# Data set of defect formation energy, maximum shift of a host atom and gap between filled and empty levels for point defects in crystals that contain oxygen

Here you will find calculated values of the defect formation energy, maximum shift of a host atom and gap between filled and empty levels for 15 point defects in crystals that contain oxygen. The calculations were done with PBEsol in VASP.

```
crystal	crystal structure	defect	defect formation energy (eV)	max. shift of a host atom (Å)	gap between filled and empty levels (eV)
SiGe3O8	C2/m	Si-on-Ge antisite (site 2 of 2), cell of 36 atoms	-2.946	0.086	2.3
MgZnO2	P-4m2	Mg-on-Zn antisite, cell of 32 atoms	-2.354	0.020	2.0
LaYSc2O6	R3	O interstitial, cell of 31 atoms	0.349	0.273	3.5
Li2AgAuO2	Fmmm	Au vacancy, cell of 35 atoms	0.909	0.175	0.0
NaMgBO3	C2/c	Mg-on-Na antisite, cell of 36 atoms	2.121	0.312	0.0
Zr2HfTiO8	I-42m	Hf interstitial, cell of 25 atoms	2.127	0.295	0.2
Bi2SeO2	I4/mmm	Se interstitial, cell of 26 atoms	2.308	1.102	0.7
NaAs3H2O9	P-1	O vacancy (site 4 of 9), cell of 29 atoms	2.592	0.456	2.0
MnRh2O4	spinel	Rh-on-Mn antisite, cell of 28 atoms	3.202	0.060	0.2
Mg2Zn3O5	R3m	O vacancy (site 2 of 5), cell of 29 atoms	3.855	0.288	1.5
ZrHfTi2O8	I-4	Cu interstitial, cell of 25 atoms	4.240	0.295	0.0
K2TaNbO6	Fm-3m	K vacancy, cell of 29 atoms	4.473	0.041	0.0
Mg3ZnO4	Pmm2	O vacancy (site 2 of 4), +0.75% biaxial strain in the (010) plane, cell of 31 atoms	5.106	0.249	1.6
GaCuO2	P6_3/mmc	Ga vacancy, cell of 31 atoms	6.978	0.149	0.0
BaSrTiO4	I4mm	Ba vacancy, cell of 34 atoms	8.093	0.139	0.0
```

Of all crystals in the table, the Se interstitial in Bi2SeO2 has the largest maximum shift of a host atom (1.102 Å) and the Mg-on-Zn antisite in MgZnO2 the smallest (0.020 Å). Comparing the defect formation energy with the maximum shift of a host atom across the table, no clear pattern appears. For all defects, the charge is zero and the energy is based on exchanging atoms with the pure elements.